**Calculated density of states near the Fermi level, degree of spin polarisation near the Fermi level, lattice parameter a and maximum atomic spin moment of crystals of space group P-6m2 that contain sulfur**

The table below summarises the density of states near the Fermi level, degree of spin polarisation near the Fermi level, lattice parameter a and maximum atomic spin moment of 7 crystals of space group P-6m2 that contain sulfur. All values were obtained from PBE+D3(BJ) calculations performed in VASP.

```
crystal    DOS within 0.2 eV of the Fermi level (states/eV per atom)  degree of spin polarisation (%)  a (Å)  max. spin moment of an atom (μB)
GaCuS2                                                           0.3                               18  3.694                              0.23
TiTeS                                                            0.8                               25  3.408                              0.18
TiMoTe2S2                                                        0.7                               31  3.401                              0.20
VSnS4                                                            0.5                               53  3.390                              0.67
HfVS4                                                            0.3                               52  3.341                              0.83
VAlS4                                                            0.7                               35  3.266                              0.72
TaMnS4                                                           0.7                               31  3.205                              1.32
```

In broad terms, the lattice parameter a tends to be smaller where the maximum atomic spin moment is larger. Comparing GaCuS2 with TiTeS illustrates a departure from the trend. With a maximum atomic spin moment of 0.23 μB against 0.18 μB, GaCuS2 might be expected to follow the pattern, yet its lattice parameter a of 3.694 Å is larger than the 3.408 Å found for TiTeS. The largest lattice parameter a in the table belongs to GaCuS2 (3.694 Å), and the smallest to TaMnS4 (3.205 Å).